**Films with (010) faces that contain nitrogen: surface energy, band gap, ionisation energy and electron affinity**

Let's look at 15 films with (010) faces that contain nitrogen. We use the unnamed code with PBEsol to calculate their surface energy, band gap, ionisation energy and electron affinity, and the table sums them up.

| crystal | crystal structure | film | surface energy (J/m²) | band gap (eV) | ionisation energy (eV) | electron affinity (eV) |
|---|---|---|---|---|---|---|
| YScN2(010) | C2/m | 6.6 Å | 2.26 | 0.89 | 3.06 | 2.2 |
| SrN6(010) | Fddd | 14.4 Å | 0.35 | 3.34 | 5.64 | 2.3 |
| Sc4AlGaN6(010) | C2/m | 9.2 Å | 2.67 | 1.05 | 3.51 | 2.5 |
| Sc4AlInN6(010) | C2/m | 14.0 Å | 2.75 | 0.53 | 3.47 | 2.9 |
| Sc3AlN4(010) | C2/m | 4.6 Å | 3.07 | 0.35 | 3.63 | 3.3 |
| Sc2GaInN4(010) | P2_1/m | 7.9 Å | 2.22 | 0.70 | 4.06 | 3.4 |
| SrTaNO2(010) | Pmc2_1 | 11.5 Å | 1.83 | 1.86 | 5.53 | 3.7 |
| Si2CN4(010) | P2_1/m | 5.5 Å | 1.04 | 2.35 | 6.05 | 3.7 |
| Al2In2PN3(010) | Cm | 3.5 Å | 0.91 | 1.99 | 5.76 | 3.8 |
| Ga3AlN4(010) | Cm | 7.9 Å | 2.01 | 1.94 | 5.82 | 3.9 |
| ScInN2(010) | C2/m | 6.5 Å | 2.11 | 0.33 | 4.40 | 4.1 |
| Al2GaIn3N6(010) | Cm | 5.0 Å | 1.73 | 0.59 | 5.08 | 4.5 |
| In5AsP3N(010) | Imm2 | 8.2 Å | 0.65 | 0.33 | 4.92 | 4.6 |
| CdGeN2(010) | Pna2_1 | 6.9 Å | 1.54 | 1.10 | 5.81 | 4.7 |
| GaInN2(010) | Cm | 5.0 Å | 1.60 | 0.64 | 5.39 | 4.7 |

The surface energy runs from 0.35 J/m² for SrN6(010) up to 3.07 J/m² for Sc3AlN4(010). The table shows a clear tendency. Crystals whose surface energy is higher mostly have an ionisation energy that is lower. Compare Ga3AlN4(010) with In5AsP3N(010). With 2.01 J/m² against 0.65 J/m², Ga3AlN4(010) has the higher surface energy, yet its ionisation energy of 5.82 eV comes out higher than the 4.92 eV we find for In5AsP3N(010). We get a mean surface energy of 2.51 J/m² for the 6 crystals that contain scandium and 1.30 J/m² for all the others.